Band gaps of crystals that contain molybdenum

Below are band gaps of 18 crystals that contain molybdenum, calculated with HSE06+D3(BJ) using VASP 6.6.1. Geometries come from an earlier relaxation with r2SCAN+D3(BJ). Mean atomic mass comes straight from the formula, not from the calculations.

```
crystal            band gap (eV)  mean atomic mass (u)
NbW2MoS8 (Pmm2)             0.00                    68
MoSeS (R3m)                 1.35                    69
WMo2S6 (P-6m2)              1.44                    63
MoSe2 (R3m)                 1.40                    85
MoSeS (P-3m1)               1.02                    69
MoTe2 (P2_1/m)              0.00                   117
TaMoS4 (P-6m2)              0.00                    68
Ta2MoSe4S2 (P3m1)           0.00                    93
ZrMo2O8 (C2/m)              4.31                    37
WMoS4 (Cm)                  1.46                    68
MoSeS (P-6m2)               1.03                    69
MoS2 (P6_3/mmc)             1.47                    53
NbMoSe4 (P-6m2)             0.00                    84
HfMo2O8 (C2/m)              4.45                    45
MoSe2 (P6_3/mmc)            1.37                    85
ZrHfMo4O16 (C2/m)           4.37                    41
MoF6 (Pnma)                 5.79                    30
NbMoSe4 (P-3m1)             0.00                    84
```

Averaged over the 3 crystals that contain oxygen, the band gap is 4.38 eV, against 1.09 eV for the rest. A higher mean atomic mass usually goes with a smaller band gap. MoSe2 (R3m) and NbW2MoS8 go against this: MoSe2 (R3m) has the higher mean atomic mass (85 u vs 68 u), yet its band gap is larger (1.40 eV vs 0.00 eV).